Computed bulk modulus, Poisson's ratio, Young's modulus and longitudinal speed of sound of crystals of three elements

Below are the bulk modulus, Poisson's ratio, Young's modulus and longitudinal speed of sound of 10 crystals of three elements. All values were calculated at the PET-OMAD-S level with UPET.

| crystal | bulk modulus (GPa) | Poisson's ratio | Young's modulus (GPa) | longitudinal speed of sound (km/s) |
|---|---|---|---|---|
| Ti4Fe2O (C2/m) | 165.7 | 0.2649 | 233.7 | 6.962 |
| Zr2HfN3 (Cm) | 230.5 | 0.2388 | 361.3 | 6.649 |
| Mo4SiGe7 (Pm) | 169.7 | 0.2358 | 269.0 | 6.138 |
| Ca3CdF8 (Pm-3m) | 92.6 | 0.3197 | 100.1 | 5.963 |
| NbAl2Ru (I-4m2) | 167.3 | 0.3521 | 148.5 | 5.917 |
| Ga4SbN3 (P-43m) | 117.0 | 0.2882 | 149.3 | 5.624 |
| GaInS3 (R3c) | 79.4 | 0.3530 | 69.8 | 4.932 |
| ZrPt2Si2 (I4/mmm) | 187.2 | 0.3652 | 151.4 | 4.794 |
| TaNb3Se6 (Pm) | 85.1 | 0.2928 | 105.8 | 4.199 |
| Na2PtS2 (Immm) | 41.4 | 0.3776 | 30.4 | 3.303 |

As a rule, though not without exceptions, a higher Young's modulus goes together with a lower Poisson's ratio in this table. Compare ZrPt2Si2 with Ca3CdF8. The Young's modulus is 151.4 GPa for ZrPt2Si2 and 100.1 GPa for Ca3CdF8, so it is higher for ZrPt2Si2, yet the Poisson's ratio of ZrPt2Si2, 0.3652, is higher than the 0.3197 of Ca3CdF8. The Poisson's ratio ranges from 0.2358 for Mo4SiGe7 to 0.3776 for Na2PtS2. Although the Young's modulus is almost identical for Ga4SbN3 (149.3 GPa) and ZrPt2Si2 (151.4 GPa), the Poisson's ratio differs markedly: 0.2882 against 0.3652.